# The band gap, shear modulus, formation energy and volume per atom of crystals of space group C2

Using the unnamed code, the band gap, shear modulus, formation energy and volume per atom of 7 crystals of space group C2 were calculated with PBEsol. The results are set out in the table below.

```
crystal       band gap (eV)  shear modulus (GPa)  formation energy (eV/atom)  volume per atom (Å³)
Si5C7                 0.000               175.74                       0.299                  9.68
Al2GaInB2Sb6          0.000                31.51                       0.218                 25.78
Al2Ga4P5N             0.875                55.01                      -0.462                 18.30
Ge3SnSe8              1.256                 9.81                      -0.234                 27.85
Al2Ga4As3P3           1.297                45.93                      -0.405                 21.43
Ti2SnO6               3.669                 8.59                      -2.446                 18.75
Si6GeSnO16            3.951                27.80                      -2.505                 15.28
```

Of all the crystals listed, Si5C7 has the highest formation energy (0.299 eV/atom) and Si6GeSnO16 the lowest (-2.505 eV/atom). Crystals with a higher formation energy mostly have a smaller band gap. An exception is Ge3SnSe8: its formation energy is higher than that of Al2Ga4P5N (-0.234 eV/atom against -0.462 eV/atom), yet its band gap is larger (1.256 eV against 0.875 eV). Averaged over the 3 crystals that contain tin, the formation energy is -1.728 eV/atom. Over the remaining crystals it is -0.088 eV/atom.